Poisson's ratio, transverse speed of sound and elastic constant C33 of crystals that contain silicon

Listed below are 12 crystals that contain silicon with their Poisson's ratio, transverse speed of sound and elastic constant C33, all calculated in MACE with MACE-MPA-0.

| crystal | Poisson's ratio | transverse speed of sound (km/s) | C33 (GPa) |
|---|---|---|---|
| VWSi4 (I4_1/amd) | 0.23 | 4.57 | 529 |
| CrSi2 (P6_422) | 0.22 | 5.25 | 425 |
| Cr3MoSi4 (R3) | 0.26 | 4.28 | 351 |
| TiWSi2Ge2 (P4mm) | 0.21 | 3.48 | 313 |
| YMn6Si4Ge2 (P6/mmm) | 0.22 | 3.61 | 309 |
| Ni3RuSi3Ge (R3) | 0.34 | 2.99 | 265 |
| TiVSiC (R3m) | 0.31 | 3.92 | 264 |
| Ni8Si7Ge (R3) | 0.35 | 3.01 | 253 |
| La4ZrSi2O12 (R-3) | 0.33 | 3.14 | 234 |
| Nb2NiIrSi2 (R-3m) | 0.36 | 2.22 | 210 |
| Si9Sn (R3m) | 0.29 | 3.74 | 160 |
| Si6SnPb (P-42m) | 0.32 | 2.52 | 94 |

Crystals with a higher transverse speed of sound tend to have a higher elastic constant C33, though not in every case. Compared with Ni3RuSi3Ge, Si9Sn has the higher transverse speed of sound (3.74 km/s against 2.99 km/s) and still the lower elastic constant C33 (160 GPa against 265 GPa). The tendency also fails for TiVSiC compared with TiWSi2Ge2. Although TiVSiC has a higher transverse speed of sound, 3.92 km/s against 3.48 km/s, its elastic constant C33 is lower: 264 GPa against 313 GPa. The highest elastic constant C33 is found for VWSi4 and the lowest for Si6SnPb, with 529 GPa and 94 GPa.